# Computed densities of states near the Fermi level for crystals of space group Pm that contain germanium

The densities of states near the Fermi level of 11 crystals of space group Pm that contain germanium were computed at the revTPSS level with VASP 6.6.1. The table below gives the results. The geometries came from an earlier relaxation with r2SCAN. Mean atomic masses were taken from the chemical formulas, not from the calculations.

| crystal | mean atomic mass (u) | DOS within 0.2 eV of the Fermi level (states/eV per atom) |
|---|---|---|
| ZrTi3Si3Ge | 49.0 | 0.377 |
| Co3NiSi3Ge | 49.0 | 0.365 |
| Ni4SiGe3 | 60.1 | 0.279 |
| NiRu3Si3Ge | 64.8 | 0.403 |
| Ni3PtSi3Ge | 66.0 | 0.294 |
| ZrHf3Si3Ge | 97.9 | 0.278 |
| NiIr3Si3Ge | 99.0 | 0.255 |
| NiPt3Si3Ge | 100.1 | 0.271 |
| PdPt3Si3Ge | 106.1 | 0.252 |
| PdPt3Si2Ge2 | 111.6 | 0.263 |
| Pt4SiGe3 | 128.3 | 0.248 |

Crystals with a higher density of states near the Fermi level mostly had a lower mean atomic mass. NiRu3Si3Ge (density of states near the Fermi level 0.403 states/eV per atom, mean atomic mass 64.8 u) and Co3NiSi3Ge (density of states near the Fermi level 0.365 states/eV per atom, mean atomic mass 49.0 u) did not fit: the crystal with the higher density of states near the Fermi level had the higher mean atomic mass. The calculations gave no information on whether each crystal can actually be made. Some of them exist only on paper.